Calculations with RPBE in VASP gave the density of states near the Fermi level, Fermi velocity and volume per atom shown here. The table contains 8 crystals that contain vanadium. The mean atomic mass follows directly from the formula of each crystal.

```
crystal         mean atomic mass (u)  DOS within 0.2 eV of the Fermi level (states/eV per atom)  mean Fermi velocity (×10⁵ m/s)  volume per atom (Å³)
VC (rock salt)                    31                                                      0.586                            4.52                 9.137
VMoN2 (P-6m2)                     44                                                      0.435                            3.46                 9.534
VWCN (R3m)                        65                                                      0.453                            4.39                10.098
VWPC (R3m)                        69                                                      0.537                            3.35                12.386
VWCS (R3m)                        70                                                      0.761                            3.34                12.643
TaVC (P3m1)                       81                                                      0.384                            2.55                12.738
VW2 (Fmmm)                       140                                                      0.595                            5.78                15.511
VGe2Sb (R3m)                      79                                                      0.872                            2.31                20.977
```

As a rule, a higher mean atomic mass comes with a larger volume per atom. The trend is clear but not strict. Against the trend, the volume per atom of TaVC is smaller than that of VGe2Sb, at 12.738 Å³ against 20.977 Å³. This holds although the mean atomic mass of TaVC is higher, at 81 u against 79 u.

RPBE tends to overestimate volumes slightly. Densities from RPBE are correspondingly slightly low.